# Table of crystals of space group P-6m2 with their volume per atom and density

Below you'll find volume per atom and density for 21 crystals of space group P-6m2. These are calculated values (PET-MAD-S 1.6, run in UPET 0.3.1).

\begin{tabular}{lrr}
\hline
crystal & volume per atom (Å³) & density (g/cm³) \\
\hline
Cs3Br2F & 40.322 & 4.0 \\
CaLiY6 & 32.642 & 3.7 \\
KHfPBr2 & 30.795 & 4.4 \\
Ge2Pb & 29.155 & 6.7 \\
Y4P2Se3 & 27.261 & 4.4 \\
SiSn & 26.955 & 4.5 \\
InAu2Bi & 23.913 & 12.5 \\
TaNbGe2 & 21.792 & 8.0 \\
InPd2Sb & 20.254 & 9.2 \\
Ti9Nb & 17.594 & 4.9 \\
TaNb6P7 & 15.932 & 7.1 \\
Al6CuIr & 15.317 & 5.7 \\
Y2Nb2SeSN4 & 15.295 & 5.8 \\
Ti4InSbC2 & 14.951 & 6.3 \\
YNbSN2 & 14.931 & 5.4 \\
Mg2MoBrN2 & 13.621 & 5.1 \\
Sc2GaN3 & 12.591 & 4.4 \\
Sc3AlN4 & 12.544 & 3.6 \\
Sc5Al3N8 & 12.134 & 3.6 \\
HfNbC2 & 11.890 & 10.3 \\
TaMo2CN2 & 10.471 & 10.9 \\
\hline
\end{tabular}

I don't see any clear relation between the volume per atom and the density in this table. The relation behind all this is simple. Density equals mean atomic mass over volume per atom, and with u and Å³ the conversion factor to g/cm³ is 1.6605. For the 3 crystals that contain indium, the mean density is 9.3 g/cm³. For all the others it is 5.7 g/cm³.